**Table of density of states near the Fermi level and lattice parameter a for crystals of space group Pmn2_1 that contain nickel**

Listed here are 10 crystals of space group Pmn2_1 that contain nickel with their density of states near the Fermi level and lattice parameter a. I obtained every value from PBEsol calculations run in Quantum ESPRESSO.

```
crystal	DOS within 0.2 eV of the Fermi level (states/eV per atom)	a (Å)
NiIrSiGe	0.18	3.5002
ZrNiGe2	0.39	3.9020
HfNiGe2	0.38	3.8775
InNi2Sb	0.39	3.8321
NiPtGe2	0.32	3.5981
GaNi2Sb	0.31	3.6648
NiAg2Sn	0.46	4.5509
TiNiGe2	0.41	3.8720
TiAl2Ni	0.72	4.1520
NiPdSn2	0.28	3.8471
```

Of all entries, NiAg2Sn shows the largest lattice parameter a (4.5509 Å) and NiIrSiGe the smallest (3.5002 Å). As a rule, a larger lattice parameter a goes with a higher density of states near the Fermi level in this table, with some exceptions. NiPdSn2 and NiPtGe2 go against this: NiPdSn2 has the larger lattice parameter a of the two (3.8471 Å against 3.5981 Å), yet its density of states near the Fermi level is lower (0.28 states/eV per atom against 0.32 states/eV per atom).